## Table of crystals of space group Pm-3m with Debye temperature and Young's modulus

We calculate Debye temperature and Young's modulus for 14 crystals of space group Pm-3m with PBE, running Quantum ESPRESSO, and list the results below.

| crystal | elastic Debye temperature (K) | Young's modulus (GPa) |
|---|---|---|
| As | 306.11 | 99.6 |
| Ni3PbC | 280.15 | 109.2 |
| Sc3ZrN4 | 833.27 | 397.3 |
| NbO | 650.96 | 375.0 |
| Pb4Se3S | 201.12 | 68.8 |
| Na4HI3 | 176.53 | 22.2 |
| Y3TiN4 | 666.74 | 318.9 |
| Sc3PbC | 433.84 | 183.0 |
| La4P3S | 325.64 | 114.1 |
| Li4BrCl3 | 349.96 | 47.1 |
| La3PbC | 251.48 | 98.3 |
| Pb4TeSe3 | 189.10 | 64.5 |
| Y3PbC | 338.21 | 142.3 |
| Pb4SeS3 | 214.09 | 72.6 |

The Debye temperature is highest for Sc3ZrN4 (833.27 K) and lowest for Na4HI3 (176.53 K). The table shows the Young's modulus mostly following the Debye temperature: higher Debye temperature, higher Young's modulus. Compare Li4BrCl3 with Ni3PbC: the Debye temperature of Li4BrCl3 is higher (349.96 K against 280.15 K), and still its Young's modulus is lower, at 47.1 GPa against 109.2 GPa. The Debye temperature declines steadily down the group: Sc3PbC 433.84 K, Y3PbC 338.21 K, La3PbC 251.48 K. Only one element differs between neighbours. For the 3 entries that contain selenium, the mean Debye temperature comes to 201.44 K. The other entries give 419.35 K.